**Formation energy, volume per atom and density for a set of crystals of space group Cm that contain nitrogen**

We calculated the formation energy, volume per atom and density of 11 crystals of space group Cm that contain nitrogen with PET-OMAD-S, using UPET. The results are collected in the table. Mind that the mean atomic mass is not calculated here. It is fixed by the chemical formula. These calculations say nothing about whether all of the crystals can be made, and several of them exist only on paper.

\begin{tabular}{lrrrr}
\hline
crystal & mean atomic mass (u) & formation energy (eV/atom) & volume per atom (Å³) & density (g/cm³) \\
\hline
In4AsN3 & 72 & 0.118 & 18.3 & 6.6 \\
Al3B3As2N4 & 27 & -0.408 & 14.0 & 3.2 \\
ScGa2In3N6 & 51 & -0.451 & 13.9 & 6.1 \\
Al3B3Sb2N4 & 34 & -0.353 & 13.7 & 4.2 \\
Al3B3P2N4 & 19 & -0.526 & 12.4 & 2.6 \\
Y2Sc3AlN6 & 35 & -1.755 & 12.0 & 4.9 \\
Al2GaInN4 & 37 & -0.833 & 11.9 & 5.1 \\
YSc4InN6 & 39 & -1.646 & 11.9 & 5.4 \\
ScAl2Ga3N6 & 33 & -1.061 & 11.5 & 4.7 \\
YSc3AlN5 & 32 & -1.793 & 11.3 & 4.7 \\
HfTi5C3N3 & 41 & -1.479 & 10.0 & 6.9 \\
\hline
\end{tabular}

The highest density in the table belongs to HfTi5C3N3, at 6.9 g/cm³. The lowest belongs to Al3B3P2N4, at 2.6 g/cm³. On the whole, a higher mean atomic mass goes together with a higher density in this table.

Compare Al3B3Sb2N4 with YSc3AlN5. The mean atomic mass of Al3B3Sb2N4 is higher (34 u against 32 u), while its density is lower (4.2 g/cm³ against 4.7 g/cm³), contrary to the tendency. The volume per atom of Al3B3Sb2N4 is 13.7 Å³, that of YSc3AlN5 only 11.3 Å³. This difference accounts for the lower density of Al3B3Sb2N4, despite its heavier atoms, because density is the mean atomic mass divided by the volume per atom. The series Al3B3P2N4 2.6 g/cm³, Al3B3As2N4 3.2 g/cm³, Al3B3Sb2N4 4.2 g/cm³ replaces one element by the next heavier member of its group each time. The density grows with every replacement.